## Elastic constant C33 and density for a set of crystals of three elements

The table lists the elastic constant C33 and density of 10 crystals of three elements, calculated with PET-MAD-S 1.6 in UPET.

```
crystal	structure	C33 (GPa)	density (g/cm³)
LaH2F	P4/mmm	209.1	2.582
Sr3Sc2S6	I4/mmm	96.5	3.205
Al2PN	P4/mmm	320.4	3.327
ScAlN2	P-4m2	227.9	3.355
CuInS2	P-4m2	86.1	4.747
Zn6Te5S	P-4m2	71.5	5.464
In5Sb4As	I-4m2	64.5	5.621
ZrSiO	P4/nmm	423.3	5.644
Ga2SbF	R-3m	89.2	6.345
In2CN	P4/mmm	251.1	8.089
```

Elastic constant C33 varies independently of density across the listed crystals, as far as the table shows. Density is almost the same for In5Sb4As and ZrSiO (5.621 g/cm³, 5.644 g/cm³), whereas their elastic constant C33 values are 64.5 GPa and 423.3 GPa.